Results for crystals that contain potassium: band gap, volume per atom and density

The table below lists the band gap, volume per atom and density of 14 crystals that contain potassium, which I calculated with PBEsol in Quantum ESPRESSO. I took the mean atomic mass directly from the formula, as it did not come out of the calculations.

| crystal | structure | mean atomic mass (u) | band gap (eV) | volume per atom (Å³) | density (g/cm³) |
|---|---|---|---|---|---|
| Cs3KIBrCl2 | P4/mmm | 89 | 4.101 | 44.38 | 3.35 |
| K2CuSbBr6 | Fm-3m | 74 | 0.158 | 30.61 | 4.03 |
| K5Sr2As3 | I4/mmm | 60 | 0.263 | 34.72 | 2.85 |
| RbKPtCl6 | F-43m | 59 | 1.730 | 26.06 | 3.77 |
| Rb2K2ZnP2 | R3m | 54 | 0.885 | 35.00 | 2.55 |
| KHf2AlO6 | Amm2 | 52 | 3.092 | 17.74 | 4.86 |
| RbK2SbCl6 | Fm-3m | 50 | 3.221 | 36.06 | 2.29 |
| KMnCu3S4 | P-43m | 46 | 0.000 | 20.19 | 3.77 |
| RbK2ScCl6 | Fm-3m | 42 | 4.133 | 32.82 | 2.13 |
| Rb2KScF6 | Fm-3m | 37 | 6.544 | 18.23 | 3.36 |
| KSrSiO3F | P-6m2 | 32 | 2.961 | 17.94 | 2.93 |
| K2TiCoO4 | Pmm2 | 31 | 0.000 | 11.78 | 4.39 |
| KCoF3 | P4/mmm | 31 | 0.000 | 13.00 | 3.96 |
| KScO2 | I4_1/amd | 29 | 2.612 | 13.66 | 3.53 |

The volume per atom ranged from 11.78 Å³ for K2TiCoO4 up to 44.38 Å³ for Cs3KIBrCl2. Crystals with a larger volume per atom mostly had a higher mean atomic mass as well. RbK2SbCl6 and K2CuSbBr6 did not fit this. The volume per atom of RbK2SbCl6 was larger (36.06 Å³ against 30.61 Å³), but its mean atomic mass was lower, 50 u against 74 u. Taking only the 4 crystals that contain oxygen, I got a mean volume per atom of 15.28 Å³. The others gave a mean of 29.11 Å³.